## Calculated longitudinal speed of sound and lattice parameter a for crystals with the spinel structure

Below, the longitudinal speed of sound and lattice parameter a of 14 crystals with the spinel structure are shown. These values were obtained from PBEsol calculations in Quantum ESPRESSO 7.5.

| crystal | longitudinal speed of sound (km/s) | a (Å) |
|---|---|---|
| Li2MoO4 | 5.589 | 8.3901 |
| CdAl2O4 | 7.333 | 8.3945 |
| Y2MgS4 | 5.473 | 11.0455 |
| MgAl2O4 | 9.523 | 8.1127 |
| ZnAl2O4 | 8.620 | 8.0983 |
| MgAl2Se4 | 4.981 | 10.7321 |
| Sc2CdO4 | 6.835 | 8.9586 |
| Mg2SiSe4 | 4.939 | 10.7131 |
| MgGa2O4 | 7.351 | 8.3630 |
| Rb2MoO4 | 3.966 | 10.2438 |
| Y2ZnS4 | 5.407 | 10.8626 |
| Ga2CdS4 | 5.115 | 10.3580 |
| Sc2ZnO4 | 7.736 | 8.6934 |
| Hf2SiN4 | 6.962 | 8.6318 |

At the top of the range in longitudinal speed of sound stands MgAl2O4, with 9.523 km/s. At the bottom stands Rb2MoO4, with 3.966 km/s. The lattice parameter a and the longitudinal speed of sound tend to move in opposite directions. A larger lattice parameter a is mostly found with a lower longitudinal speed of sound.

Against this tendency, the longitudinal speed of sound of Y2MgS4 (5.473 km/s) is higher than that of Rb2MoO4 (3.966 km/s), although Y2MgS4 has a larger lattice parameter a (11.0455 Å against 10.2438 Å). A mean longitudinal speed of sound of 7.614 km/s is obtained for the 4 crystals that contain aluminium. The remaining crystals give 5.937 km/s.